We calculate the band gaps of 9 crystals that contain gallium with TPSS in VASP, and the following table reports the results. Before these calculations, we relax the crystal structures with PBEsol. We derive the mean atomic mass from the formula alone, not from the calculations.

\begin{tabular}{lrrr}
\hline
crystal & structure & band gap (eV) & mean atomic mass (u) \\
\hline
Al2GaIn5Sb8 & Cm & 0.000 & 104 \\
Al3Ga2InSb6 & Cm & 0.538 & 89 \\
GaIn5As5P & P3m1 & 0.000 & 87 \\
GaInAsN & I2\_12\_12\_1 & 0.000 & 68 \\
AlGa2As3 & P-4m2 & 0.986 & 65 \\
AlGa2SbP2 & I-4m2 & 0.619 & 58 \\
GaN & wurtzite & 1.882 & 42 \\
Al3GaP4 & P-43m & 1.683 & 34 \\
Al4GaP5 & R3m & 1.563 & 33 \\
\hline
\end{tabular}

For the 4 crystals that contain indium, the band gap averages 0.135 eV. The remaining crystals average 1.347 eV. A higher mean atomic mass tends to go with a smaller band gap in this table. Al3Ga2InSb6 and GaInAsN depart from the trend. With a mean atomic mass of 89 u, Al3Ga2InSb6 exceeds GaInAsN (68 u), yet the band gap of Al3Ga2InSb6, 0.538 eV, is larger than that of GaInAsN, 0.000 eV.